# Computed band gaps of crystals of space group Pm that contain arsenic

Here are 7 crystals of space group Pm that contain arsenic with their band gaps, calculated with r2SCAN+D3(BJ) using GPAW 26.7.0. The crystal structures were relaxed with PBE before these calculations. The average atomic mass column needs no calculation beyond the formula itself.

<table>
<tr><th>crystal</th><th>band gap (eV)</th><th>mean atomic mass (u)</th></tr>
<tr><td>Al5GaAs5P</td><td>1.698</td><td>50.85</td></tr>
<tr><td>Al5GaSb3As2P</td><td>0.903</td><td>62.56</td></tr>
<tr><td>Al2In2SbAs2P</td><td>0.731</td><td>73.27</td></tr>
<tr><td>AlGaIn2As4</td><td>0.330</td><td>78.25</td></tr>
<tr><td>Si4GeSnAs8</td><td>0.000</td><td>64.50</td></tr>
<tr><td>Al2Ga2BiAs3</td><td>0.000</td><td>78.39</td></tr>
<tr><td>AlGaIn2Sb2As2</td><td>0.000</td><td>89.96</td></tr>
</table>

The 3 crystals that contain phosphorus have a mean band gap of 1.111 eV, and the others one of 0.083 eV. There is a tendency for a higher mean atomic mass to come with a smaller band gap. Compare AlGaIn2As4 with Si4GeSnAs8. The mean atomic mass of AlGaIn2As4 is higher (78.25 u against 64.50 u), and still its band gap of 0.330 eV is larger than that of Si4GeSnAs8, which is 0.000 eV.